Volume per atom and density for a set of crystals of two elements

Values of volume per atom and density were computed with PBE in the unnamed code for 7 crystals of two elements. They are listed below. The mean atomic mass is not a result of the calculations. It follows directly from the chemical formula.

```
crystal  structure  volume per atom (Å³)  mean atomic mass (u)  density (g/cm³)
HfO2        P4/mmm                  11.0                 70.16             10.6
Hf2O3           Cm                  13.3                 81.00             10.1
BaRu      wurtzite                  29.5                119.20              6.7
PbF2        rutile                  21.3                 81.73              6.4
ScCd2       rutile                  30.9                 89.93              4.8
KAs2          Immm                  32.6                 62.98              3.2
ZrSi7        P-43m                  22.6                 35.98              2.6
```

- Crystals with a larger volume per atom mostly have a lower density.
- One exception is ScCd2. Its volume per atom is larger than that of ZrSi7 (30.9 Å³ against 22.6 Å³), but its density, 4.8 g/cm³, is higher than that of ZrSi7, 2.6 g/cm³.
- The atoms of ScCd2 are heavier on average than those of ZrSi7 (89.93 u against 35.98 u). This is why ScCd2 is denser despite taking up more volume per atom.
- Of all crystals in the table, HfO2 has the highest density, at 10.6 g/cm³. ZrSi7 has the lowest, at 2.6 g/cm³.